For 13 nitrogen-doped crystals, the change in volume per atom, substitution energy and density of states near the Fermi level were calculated with PBEsol, using the unnamed plane-wave code, and are listed in the table.

| crystal | crystal structure | defect | change in volume (%) | substitution energy (eV) | DOS within 0.4 eV of the Fermi level (states/eV per atom) |
|---|---|---|---|---|---|
| MoSi5C6 | Cm | N-doped, cell of 36 atoms | -0.50 | -2.107 | 0.21 |
| Zr5Sn2C3 | R-3m | N-doped, cell of 30 atoms | -0.60 | -1.799 | 0.33 |
| Ta6AlSiC4 | P-6m2 | N-doped, cell of 48 atoms | -0.12 | -0.661 | 0.33 |
| La2BiO2 | I4/mmm | N-doped, cell of 25 atoms | 1.79 | 4.098 | 0.18 |
| NbWSi2C4 | P3m1 | N-doped, cell of 32 atoms | -0.58 | -1.754 | 0.35 |
| Y2BiO2 | I4/mmm | N-doped, −0.75% biaxial strain in the (001) plane, cell of 25 atoms | 2.20 | 4.095 | 0.14 |
| TaNb2SiC4 | P3m1 | N-doped, cell of 32 atoms | -0.50 | -2.023 | 0.43 |
| Ta4NbC4 | I4/m | N-doped, cell of 36 atoms | -0.33 | -0.967 | 0.35 |
| Hf3Ta3BC5 | Cm | N-doped, cell of 36 atoms | -0.23 | -1.417 | 0.27 |
| NbVIr2O8 | Pmmm | N-doped, cell of 24 atoms | 0.09 | 2.750 | 0.45 |
| Hf8C5 | R-3m | N-doped, cell of 26 atoms | -0.78 | -2.158 | 0.37 |
| TiNbS4 | Cmmm | N-doped, cell of 24 atoms | -1.67 | 0.907 | 0.39 |
| AlMoB | Cmcm | N-doped, cell of 30 atoms | 1.33 | 2.959 | 0.26 |

On the whole, the substitution energy and the change in volume per atom rise together: a higher substitution energy mostly goes with a larger change in volume per atom. The trend does not hold for N-doped TiNbS4 and N-doped MoSi5C6. Although N-doped TiNbS4 has a higher substitution energy (0.907 eV versus -2.107 eV), its change in volume per atom is smaller, at -1.67 % compared with -0.50 %. All defects are taken as neutral. Their energies refer to atoms exchanged with the pure elements.